Calculated gap between filled and empty levels and maximum atomic spin moment for point defects in crystals that contain magnesium

This table reports calculated gap between filled and empty levels and maximum atomic spin moment for 7 point defects in crystals that contain magnesium. The calculations used DD-r2SCANH in VASP 6.6.1. Geometries were taken from a prior relaxation with r2SCAN.

```
crystal	crystal structure	defect	gap between filled and empty levels (eV)	max. spin moment of an atom (μB)
MgTiO3	R3c	Ta-doped, cell of 40 atoms	0.0	0.245
Mg2SiO4	P-3m1	Sb-doped, cell of 42 atoms	3.5	0.285
Mg3WN4	Pmn2_1	V-doped, cell of 32 atoms	1.5	0.287
Mg2BiAsO6	Cmcm	4.17% P	3.4	0.355
MgSe	zinc blende	Ge-doped, cell of 54 atoms	3.0	0.606
MgInAg2F7	Imma	Cd-doped, cell of 44 atoms	2.3	0.710
MgMoO4	P2/c	In-doped, cell of 24 atoms	1.5	0.757
```

Within the present data, the maximum atomic spin moment gives no clear indication of the gap between filled and empty levels. In-doped MgMoO4 has the largest maximum atomic spin moment in the table (0.757 μB), and Ta-doped MgTiO3 the smallest maximum atomic spin moment (0.245 μB). Sb-doped Mg2SiO4 (0.285 μB) and V-doped Mg3WN4 (0.287 μB) are nearly matched in maximum atomic spin moment. Their gap between filled and empty levels, by contrast, is 3.5 eV and 1.5 eV, respectively.